This table contains 8 crystals that contain chromium with their density and volume per atom, calculated with MEAM in LAMMPS 22 Jul 2025. The mean atomic mass listed for each crystal follows directly from its formula.

```
crystal	density (g/cm³)	volume per atom (Å³)	mean atomic mass (u)
CrFe (CsCl type)	7.56	11.848	54
Cr2Fe2Ni (Fmm2)	7.79	11.694	55
CrFeNi2 (P4mm)	8.15	11.468	56
CrNi3 (P-6m2)	8.45	11.207	57
CrNi3 (R-3m)	8.45	11.202	57
Cr5Ni (Cmmm)	7.51	11.745	53
Cr3Fe (Fm-3m)	7.39	11.901	53
CrFe3 (Fm-3m)	7.73	11.793	55
```

In most cases, the higher the density, the smaller the volume per atom. The tendency does not hold for CrFe compared with Cr5Ni. Although CrFe has the higher density (7.56 g/cm³, against 7.51 g/cm³ for Cr5Ni), its volume per atom of 11.848 Å³ is larger than the 11.745 Å³ of Cr5Ni.

For the 5 entries that contain nickel, the mean volume per atom is 11.463 Å³. It is 11.847 Å³ for all other entries. Among the crystals listed, volume per atom is largest for Cr3Fe and smallest for CrNi3 (R-3m), with 11.901 Å³ and 11.202 Å³ respectively.